Calculated longitudinal speed of sound, Poisson's ratio, lattice parameter a and elastic constant C12 of crystals of space group I-42d

The table lists the longitudinal speed of sound, Poisson's ratio, lattice parameter a and elastic constant C12 of 10 crystals of space group I-42d, calculated with PBE in VASP 6.6.1.

```json
[
  {"crystal": "SnSe2", "longitudinal speed of sound (km/s)": 2.0, "Poisson's ratio": 0.248, "a (Å)": 6.29, "C12 (GPa)": 0.22},
  {"crystal": "LiInS2", "longitudinal speed of sound (km/s)": 4.2, "Poisson's ratio": 0.302, "a (Å)": 5.74, "C12 (GPa)": 27.95},
  {"crystal": "CdCl2", "longitudinal speed of sound (km/s)": 1.5, "Poisson's ratio": 0.274, "a (Å)": 6.04, "C12 (GPa)": 1.44},
  {"crystal": "LiInSe2", "longitudinal speed of sound (km/s)": 3.4, "Poisson's ratio": 0.304, "a (Å)": 6.04, "C12 (GPa)": 22.93},
  {"crystal": "LiInTe2", "longitudinal speed of sound (km/s)": 2.9, "Poisson's ratio": 0.303, "a (Å)": 6.52, "C12 (GPa)": 17.42},
  {"crystal": "MgSnN2", "longitudinal speed of sound (km/s)": 6.4, "Poisson's ratio": 0.287, "a (Å)": 4.87, "C12 (GPa)": 95.10},
  {"crystal": "LiBS2", "longitudinal speed of sound (km/s)": 7.3, "Poisson's ratio": 0.265, "a (Å)": 5.37, "C12 (GPa)": 30.22},
  {"crystal": "BeSiAs2", "longitudinal speed of sound (km/s)": 6.2, "Poisson's ratio": 0.200, "a (Å)": 5.37, "C12 (GPa)": 48.08},
  {"crystal": "BeGeAs2", "longitudinal speed of sound (km/s)": 5.4, "Poisson's ratio": 0.201, "a (Å)": 5.45, "C12 (GPa)": 44.97},
  {"crystal": "ZnGeAs2", "longitudinal speed of sound (km/s)": 4.6, "Poisson's ratio": 0.243, "a (Å)": 5.75, "C12 (GPa)": 42.00}
]
```

A higher elastic constant C12 is, as a rule, accompanied by a smaller lattice parameter a. BeGeAs2 departs from this pattern relative to LiBS2. Its elastic constant C12 is higher, 44.97 GPa against 30.22 GPa, while its lattice parameter a is larger, 5.45 Å against 5.37 Å. Going down the group gives an elastic constant C12 that falls throughout: LiInS2 27.95 GPa, LiInSe2 22.93 GPa, LiInTe2 17.42 GPa.